Computed entropy at 298 K and basal-plane thermal expansion coefficient at 300 K of crystals that contain platinum

This table gives the entropy at 298 K and basal-plane thermal expansion coefficient at 300 K of 13 crystals that contain platinum. Every value was computed with PET-OMAD-S using UPET.

<table>
<tr><th>crystal</th><th>structure</th><th>entropy at 298 K (J/(K·mol of atoms))</th><th>basal-plane thermal expansion coefficient at 300 K (×10⁻⁶/K)</th></tr>
<tr><td>CoPtO2</td><td>R-3m</td><td>16.9</td><td>5.4</td></tr>
<tr><td>PtS</td><td>P4_2/mmc</td><td>29.7</td><td>6.1</td></tr>
<tr><td>VPt</td><td>P4/mmm</td><td>31.2</td><td>7.2</td></tr>
<tr><td>PtRu2</td><td>CdI2 type</td><td>32.1</td><td>8.2</td></tr>
<tr><td>Al2CuPt</td><td>P-6m2</td><td>33.3</td><td>12.2</td></tr>
<tr><td>CuPt</td><td>WC type</td><td>37.4</td><td>12.8</td></tr>
<tr><td>TaPt</td><td>P4/mmm</td><td>38.3</td><td>13.1</td></tr>
<tr><td>K2PtCl4</td><td>P4/mmm</td><td>39.8</td><td>26.8</td></tr>
<tr><td>CuPtSb2</td><td>P-3m1</td><td>42.4</td><td>18.3</td></tr>
<tr><td>CdPt</td><td>WC type</td><td>42.9</td><td>11.4</td></tr>
<tr><td>K2PtBr4</td><td>P4/mmm</td><td>47.3</td><td>14.7</td></tr>
<tr><td>PtPb</td><td>NiAs type</td><td>49.7</td><td>27.9</td></tr>
<tr><td>Hg2Pt</td><td>P4/mmm</td><td>50.9</td><td>13.6</td></tr>
</table>

Hg2Pt has the highest entropy at 298 K in the table, at 50.9 J/(K·mol of atoms), and CoPtO2 the lowest, at 16.9 J/(K·mol of atoms). Sorting by basal-plane thermal expansion coefficient at 300 K shows a tendency: the larger the basal-plane thermal expansion coefficient at 300 K, the higher the entropy at 298 K, with some departures. TaPt and CdPt run against this tendency: TaPt has the larger basal-plane thermal expansion coefficient at 300 K of the two (13.1 ×10⁻⁶/K against 11.4 ×10⁻⁶/K), yet its entropy at 298 K is lower (38.3 J/(K·mol of atoms) against 42.9 J/(K·mol of atoms)).